### Crystals that contain gold compared by densities

For 14 crystals that contain gold, the table gives densities as calculated with PBE in VASP 6.6.1. The mean atomic mass is not a result of the calculations but follows directly from the formula. Caution: some of these crystals exist only on paper, and calculations like these cannot tell whether all of them can be made.

| crystal | structure | mean atomic mass (u) | density (g/cm³) |
|---|---|---|---|
| AlIn2AuSb4 | P-4m2 | 117.6 | 5.89 |
| GaIn2AuSb4 | R3m | 122.9 | 6.16 |
| Ba2Sc3Au3O8 | R32 | 70.5 | 7.19 |
| CdNiAu3Se4 | P-43m | 119.8 | 7.90 |
| In2AuSb3 | P-3m1 | 132.0 | 7.96 |
| AuAsO2 | R-3m | 76.0 | 8.50 |
| ScAuSn | half-Heusler | 120.2 | 8.67 |
| MgBe4Au3 | R3 | 81.4 | 10.19 |
| Zn3Au | Fm-3m | 98.3 | 10.46 |
| AgAu3Sn4 | R3 | 146.7 | 10.64 |
| HfCdAu2Sn2 | R3m | 153.7 | 10.81 |
| Au3Bi2 | P-3m1 | 201.8 | 13.32 |
| AlAuPt10AsP | Pmm2 | 162.9 | 16.91 |
| NbAu7 | Im-3m | 184.0 | 16.97 |

Of the crystals in the table, NbAu7 has the highest density, 16.97 g/cm³, and AlIn2AuSb4 the lowest density, 5.89 g/cm³. The mean atomic mass and the density tend to rise together: a crystal whose mean atomic mass is higher usually has a higher density. Compare GaIn2AuSb4 with MgBe4Au3: GaIn2AuSb4 has the higher mean atomic mass, 122.9 u against 81.4 u, and still its density (6.16 g/cm³) is lower than that of MgBe4Au3 (10.19 g/cm³). Comparing volumes per atom, 33.143 Å³ for GaIn2AuSb4 and 13.264 Å³ for MgBe4Au3, shows why GaIn2AuSb4 is the less dense crystal despite its heavier atoms. Density is mean atomic mass divided by volume per atom, and here the volume difference wins. For the 3 crystals that contain indium, the mean density comes to 6.67 g/cm³. The other crystals give a mean of 11.05 g/cm³.